Computed transverse speed of sound and band gap for crystals of space group I2_12_12_1

We calculate transverse speed of sound and band gap for 10 crystals of space group I2_12_12_1 with r2SCAN, running VASP, and list the results below.

| crystal | transverse speed of sound (km/s) | band gap (eV) |
|---|---|---|
| MgGeAsP | 3.0 | 1.58 |
| AlGaAsP | 3.6 | 1.79 |
| MgSiAsP | 3.4 | 1.56 |
| AlGaSbAs | 2.9 | 1.02 |
| CdSiAsP | 2.9 | 1.50 |
| InAgTeSe | 1.5 | 0.44 |
| AlGaBiAs | 2.4 | 0.28 |
| SiSn | 3.0 | 0.46 |
| SiGe | 4.0 | 0.64 |
| SiC | 6.8 | 0.00 |

For this set, knowing the band gap tells us little about the transverse speed of sound. For the band gap, AlGaAsP leads the table with 1.79 eV, and SiC comes last with 0.00 eV. The 4 crystals that contain phosphorus have a mean band gap of 1.61 eV. The others average 0.47 eV.